## Mean nearest-neighbour distance and surface energy across films with (11-20) faces

This table brings together 8 films with (11-20) faces and reports their mean nearest-neighbour distance and surface energy, which we compute with PBEsol in the unnamed plane-wave code.

| crystal | crystal structure | film | mean nearest-neighbour distance (Å) | surface energy (J/m²) |
|---|---|---|---|---|
| Sc3S2(11-20) | R-3m | 7.1 Å | 2.464 | 1.3 |
| Mg2Zn2CdS5(11-20) | R3m | 5.9 Å | 2.327 | 0.5 |
| Al2GaP3(11-20) | P3m1 | 5.8 Å | 2.339 | 1.0 |
| GaInAs2(11-20) | P3m1 | 6.2 Å | 2.505 | 0.5 |
| Ga3In2As5(11-20) | R3m | 4.1 Å | 2.441 | 0.5 |
| TiTaC2(11-20) | R-3m | 6.2 Å | 2.077 | 3.9 |
| RbCd4As3(11-20) | R-3m | 8.9 Å | 2.742 | 0.4 |
| Ca2BrCl3(11-20) | P-6m2 | 9.4 Å | 2.646 | 0.1 |

At the top of the range in mean nearest-neighbour distance stands RbCd4As3(11-20) with 2.742 Å. At the bottom stands TiTaC2(11-20) with 2.077 Å. On the whole, the surface energy falls as the mean nearest-neighbour distance rises: where the mean nearest-neighbour distance is larger, the surface energy is mostly lower. Compare Sc3S2(11-20) with Mg2Zn2CdS5(11-20): the mean nearest-neighbour distance of Sc3S2(11-20), 2.464 Å, exceeds that of Mg2Zn2CdS5(11-20), 2.327 Å, yet the surface energy of Sc3S2(11-20), 1.3 J/m², is higher than the 0.5 J/m² of Mg2Zn2CdS5(11-20).